## Crystals that contain strontium and their computed volume per atom, effective electron mass, band gap and density

For 7 crystals that contain strontium, the following table gives the volume per atom, effective electron mass, band gap and density. These values come from calculations with PBEsol, carried out in GPAW.

```
crystal        structure  volume per atom (Å³)  electron mass (mₑ)  band gap (eV)  density (g/cm³)
SrZrAl2O6            R32                  10.2                1.75          3.574             5.33
SrCN2               R-3m                  16.9                0.58          3.183             3.13
Sr2NbBiO6           I4/m                  14.6                0.57          2.056             6.53
BaSr2Ti3O9          Cmmm                  12.1                0.55          1.812             5.49
Sr3ReH7         P6_3/mmc                  15.0                0.95          0.792             4.60
Sr2CaGa3Sn3H3         R3                  20.8                0.29          0.362             5.22
Sr2Ca2GeSn        Pmn2_1                  31.8                0.21          0.324             3.88
```

The two ends of the table in band gap are SrZrAl2O6, with 3.574 eV, and Sr2Ca2GeSn, with 0.324 eV, the former having the largest band gap and the latter the smallest band gap. If we order the crystals by band gap, we see that those with a larger band gap mostly also have a larger effective electron mass, though not in every case. Compare Sr2NbBiO6 with Sr3ReH7: Sr2NbBiO6 has the larger band gap, 2.056 eV against 0.792 eV, while its effective electron mass of 0.57 mₑ is smaller than the 0.95 mₑ of Sr3ReH7. Among the crystals in the table, 3 contain oxygen. Their mean band gap is 2.481 eV, whereas the mean for the others is 1.165 eV.